**Formation energy and maximum zone-centre phonon frequency without LO shift across crystals that contain molybdenum**

Using the unnamed code with r2SCAN, we obtained the formation energy and maximum zone-centre phonon frequency without LO shift of 9 crystals that contain molybdenum, listed in the table below.

```
crystal      structure  formation energy (eV/atom)  max. phonon at Γ, no LO shift (cm⁻¹)
Cu2Mo           P6/mmm                       0.271                                   254
LiTa2Mo        Heusler                       0.222                                   457
W2Mo3             Fmmm                      −0.003                                   255
Pd3Mo           I4/mmm                      −0.036                                   222
ZrMo2      cubic Laves                      −0.137                                   323
TiAlWMo          F-43m                      −0.158                                   341
TiV2MoN4          P3m1                      −1.157                                   639
ZnMoO4          I4_1/a                      −1.902                                   871
Cs2NaMoF6        Fm-3m                      −2.949                                   505
```

In most pairs of crystals, the one with the higher maximum zone-centre phonon frequency without LO shift has the lower formation energy. LiTa2Mo and Pd3Mo go against this tendency. LiTa2Mo has the higher maximum zone-centre phonon frequency without LO shift (457 cm⁻¹ against 222 cm⁻¹), yet its formation energy, 0.222 eV/atom, is higher than that of Pd3Mo, −0.036 eV/atom. Of all entries, Cu2Mo has the highest formation energy, 0.271 eV/atom, and Cs2NaMoF6 the lowest, −2.949 eV/atom.